We calculated the mean nearest-neighbour distance, work function and density of states near the Fermi level of 8 films that contain yttrium with PBEsol, using Quantum ESPRESSO. The results are summarized in the table.

| crystal | crystal structure | film | mean nearest-neighbour distance (Å) | work function (eV) | DOS within 0.2 eV of the Fermi level (states/eV per atom) |
|---|---|---|---|---|---|
| YNiC2(010) | Amm2 | 4.5 Å | 1.7522 | 4.16 | 0.723 |
| YSc4N5(110) | I4/mmm | 6.9 Å | 2.1923 | 3.27 | 0.017 |
| YNiSi3(100) | Cmmm | 3.9 Å | 2.3978 | 4.40 | 0.591 |
| YPt(010) | Pnma | 9.0 Å | 2.8181 | 3.64 | 0.601 |
| Y3AgAu(100) | – | 8 Å, Ag at the surface | 2.9103 | 3.50 | 1.226 |
| YTa(001) | – | 10 Å, Ta at the surface | 3.0841 | 4.24 | 1.242 |
| Y2In(10-10) | P6_3/mmc | 18.5 Å | 3.1183 | 3.55 | 1.131 |
| YSc(001) | – | 10 Å, Sc at the surface | 3.2553 | 2.81 | 2.543 |

The density of states near the Fermi level is highest for YSc(001) and lowest for YSc4N5(110), with values of 2.543 states/eV per atom and 0.017 states/eV per atom. On the whole, the density of states near the Fermi level and the mean nearest-neighbour distance rise together: a higher density of states near the Fermi level mostly goes with a larger mean nearest-neighbour distance. The trend does not hold for YNiC2(010) and YNiSi3(100). Although YNiC2(010) has a higher density of states near the Fermi level (0.723 states/eV per atom versus 0.591 states/eV per atom), its mean nearest-neighbour distance is smaller, at 1.7522 Å compared with 2.3978 Å.